The following table contains calculated values of the Young's modulus, mean nearest-neighbour distance, transverse speed of sound and heat capacity at 300 K for 7 crystals of space group P4/mmm that contain bromine. The calculations were carried out in UPET 0.3.1 with PET-OMAD-S.

```
crystal,Young's modulus (GPa),mean nearest-neighbour distance (Å),transverse speed of sound (km/s),isobaric heat capacity at 300 K (J/(K·mol of atoms))
Ag2BrCl,25.35,2.774,1.2,26.32
K2BrCl,22.09,3.204,1.9,25.99
K2PdBr4,17.30,2.703,1.4,25.75
Rb2IBr,15.31,3.547,1.3,26.17
LuBi2BrO4,116.16,2.386,2.3,22.29
Na2BrCl,33.98,2.890,2.2,25.82
K2IBr,16.64,3.400,1.5,26.12
```

Ag2BrCl is found to have the highest heat capacity at 300 K in the table (26.32 J/(K·mol of atoms)), while LuBi2BrO4 has the lowest (22.29 J/(K·mol of atoms)). Crystals with a higher heat capacity at 300 K mostly have a lower transverse speed of sound. This does not hold for K2BrCl and K2PdBr4. The heat capacity at 300 K of K2BrCl is higher (25.99 J/(K·mol of atoms) against 25.75 J/(K·mol of atoms)), but its transverse speed of sound is higher (1.9 km/s against 1.4 km/s).